The effective electron mass, effective hole mass and band gap shown here were calculated for 9 crystals of four elements with GPAW 26.7.0 at the rSCAN level. The crystal structures had been relaxed with r2SCAN before these calculations. The mean atomic mass is not a calculated result. It follows from the chemical formula.

| crystal | mean atomic mass (u) | electron mass (mₑ) | hole mass (mₑ) | band gap (eV) |
|---|---|---|---|---|
| NbCu3Te2S2 (Cmm2) | 75.4 | 0.96 | 0.465 | 1.17 |
| TiMnAlPt (F-43m) | 81.2 | 0.89 | 0.447 | 0.41 |
| Sc2BeP2S (P-6m2) | 32.2 | 0.65 | 0.427 | 0.72 |
| Ba2ScTaO6 (Pmm2) | 59.7 | 0.60 | 1.637 | 1.74 |
| Mg2ZnCdS4 (Cm) | 44.3 | 0.22 | 0.534 | 2.61 |
| CsPbI2Cl (P4/mmm) | 125.9 | 0.19 | 0.164 | 1.70 |
| AlGa3Sb2P2 (Cm) | 67.7 | 0.12 | 0.180 | 0.41 |
| Ga4In2As3P3 (Cm) | 68.9 | 0.08 | 0.155 | 0.92 |
| AlGaIn2As4 (P-42m) | 78.3 | 0.05 | 0.117 | 0.71 |

Ba2ScTaO6 has the largest effective hole mass in the table (1.637 mₑ), and AlGaIn2As4 has the smallest effective hole mass (0.117 mₑ). Most crystals with a larger effective hole mass also have a larger effective electron mass, with some exceptions. The trend does not always hold. Ba2ScTaO6 has a larger effective hole mass than NbCu3Te2S2 (1.637 mₑ against 0.465 mₑ), yet its effective electron mass is smaller: 0.60 mₑ compared with 0.96 mₑ. These results do not establish that all of the crystals can be synthesized, and some exist only as calculated structures.